The table below lists the density of states near the Fermi level, Fermi velocity, density and mean nearest-neighbour distance of 8 elemental crystals, all calculated with revPBE+D3(BJ) in CP2K 2026.2.

| crystal | structure | DOS within 0.2 eV of the Fermi level (states/eV per atom) | mean Fermi velocity (×10⁵ m/s) | density (g/cm³) | mean nearest-neighbour distance (Å) |
|---|---|---|---|---|---|
| Au | fcc | 0.282 | 13.4 | 19.35 | 2.881 |
| Tl | hcp | 0.437 | 11.0 | 11.48 | 3.405 |
| Ag | fcc | 0.256 | 14.5 | 10.79 | 2.864 |
| Ag | hcp | 0.282 | 13.2 | 10.75 | 2.866 |
| Sn | fcc | 0.513 | 15.6 | 7.43 | 3.348 |
| In | hcp | 0.475 | 13.3 | 7.29 | 3.297 |
| La | hcp | 1.770 | 3.9 | 6.31 | 3.723 |
| Al | fcc | 0.360 | 14.8 | 2.97 | 2.773 |

Where the density of states near the Fermi level is higher, the mean nearest-neighbour distance is mostly larger as well, though not in every case. Al goes against this: its density of states near the Fermi level is higher than that of Au (0.360 states/eV per atom against 0.282 states/eV per atom), yet its mean nearest-neighbour distance is smaller (2.773 Å against 2.881 Å). The highest density of states near the Fermi level in the table belongs to La (1.770 states/eV per atom), and the lowest to Ag (fcc) (0.256 states/eV per atom).